## Calculated distance to the site's neighbours and change in volume per atom of point defects in crystals that contain thorium

Below are PBEsol values of distance to the site's neighbours and change in volume per atom for 12 point defects in crystals that contain thorium, all calculated with the unnamed code.

| crystal | crystal structure | defect | mean distance to neighbours (Å) | change in volume (%) |
|---|---|---|---|---|
| ThGe2 | Cmmm | 25% Ba | 3.29 | 5.6 |
| Th3Tl5 | Cmcm | Sn-doped, cell of 32 atoms | 3.27 | -0.2 |
| Th2GaH4 | I4/mcm | Sn-doped, cell of 42 atoms | 3.17 | 1.0 |
| ThSi | Pnma | La-doped, cell of 32 atoms | 3.11 | 0.2 |
| ThGeTe | I4/mmm | 10% Sn | 3.08 | 0.9 |
| Th4AsP3 | Im-3m | Si-doped, cell of 32 atoms | 3.04 | 0.0 |
| ThCoSn | P-62m | Ga-doped, cell of 27 atoms | 3.00 | -1.2 |
| ThNi | Pnma | Cu-doped, cell of 32 atoms | 2.89 | 0.4 |
| ThAlRh | P-62m | Co-doped, cell of 27 atoms | 2.70 | -0.8 |
| ThReB4 | Cmmm | Mn-doped, cell of 24 atoms | 2.38 | -1.5 |
| ThPt2Si2 | Immm | 25% Fe, −1.2% biaxial strain in the (100) plane | 2.35 | -2.3 |
| ThB2C | R-3m | N-doped, cell of 24 atoms | 1.44 | -1.2 |

Across the table, a larger change in volume per atom and a larger distance to the site's neighbours generally occur together. ThGeTe with 10% Sn runs against this trend: its change in volume per atom is larger than that of Sn-doped Th3Tl5 (0.9 % against -0.2 %), yet its distance to the site's neighbours is smaller (3.08 Å against 3.27 Å). The distance to the site's neighbours is largest for ThGe2 with 25% Ba, at 3.29 Å, and smallest for N-doped ThB2C, at 1.44 Å.